I ran r2SCAN calculations in VASP for 9 crystals that contain niobium, and the table collects the resulting formation energy, mean nearest-neighbour distance and density of states near the Fermi level.

| crystal | formation energy (eV/atom) | mean nearest-neighbour distance (Å) | DOS within 0.2 eV of the Fermi level (states/eV per atom) |
|---|---|---|---|
| Ti3Nb2Cu5 (P3m1) | 0.1774 | 2.642 | 0.927 |
| HfNb2 (cubic Laves) | 0.0507 | 2.914 | 1.855 |
| NbHN (Pmn2_1) | −0.6132 | 1.984 | 0.716 |
| TaNb3C4 (C2/m) | −0.7116 | 2.231 | 0.348 |
| TaNb4CN4 (Amm2) | −1.1626 | 2.225 | 0.311 |
| Ta2Nb2VN5 (P-6m2) | −1.3354 | 2.191 | 0.060 |
| HfTaNb2N4 (P2/m) | −1.3452 | 2.199 | 0.381 |
| CsSrNbWO6 (F-43m) | −2.6019 | 2.176 | 0.245 |
| Sr2NbSnO6 (I4/m) | −2.7518 | 2.139 | 0.209 |

The highest density of states near the Fermi level in the table belongs to HfNb2 (1.855 states/eV per atom), and the lowest to Ta2Nb2VN5 (0.060 states/eV per atom). In most cases, a crystal whose formation energy is higher also has a density of states near the Fermi level that is higher. The trend does not hold everywhere. TaNb4CN4 has a higher formation energy than HfTaNb2N4 (−1.1626 eV/atom vs. −1.3452 eV/atom), and still its density of states near the Fermi level (0.311 states/eV per atom) is lower than that of HfTaNb2N4 (0.381 states/eV per atom). CsSrNbWO6 and Ta2Nb2VN5 break the pattern as well. Although Ta2Nb2VN5 has the higher formation energy (−1.3354 eV/atom, compared with −2.6019 eV/atom for CsSrNbWO6), its density of states near the Fermi level of 0.060 states/eV per atom is lower than the 0.245 states/eV per atom of CsSrNbWO6. Splitting the table helps here: the 4 crystals that contain tantalum average 0.275 states/eV per atom in density of states near the Fermi level, the others 0.790 states/eV per atom.